In the table below are the lattice parameter a and minimum optical phonon frequency of 13 crystals of space group P-6m2 that contain germanium. These values were not taken from elsewhere but calculated by us with PBEsol in GPAW.

| crystal | a (Å) | min. optical phonon at Γ (cm⁻¹) |
|---|---|---|
| SrScGeH | 4.5918 | 100 |
| Cr3Ge2 | 4.0420 | 106 |
| VRuGe | 4.1543 | 80 |
| Si3Ge | 3.8714 | 65 |
| CaAlGe | 4.2353 | 38 |
| TaRuGe | 4.2505 | 116 |
| BaAlGe | 4.3475 | 56 |
| RuMoGe | 4.2109 | 99 |
| NbRuGe | 4.2489 | 115 |
| Ge3Sn | 4.1690 | 35 |
| Ti2SiGe | 3.4747 | 181 |
| Cs2GeCS | 3.5719 | -28 |
| Ge3C | 3.5998 | 48 |

As far as this table shows, the lattice parameter a and the minimum optical phonon frequency vary independently of each other. Along VRuGe 80 cm⁻¹, NbRuGe 115 cm⁻¹, TaRuGe 116 cm⁻¹, where only one element is replaced by the next one down its group, each step brings a rise in the minimum optical phonon frequency. This table reports the computed phonon frequencies, with imaginary frequencies given as negative numbers. Any such value indicates that the structure is not stable in its present form.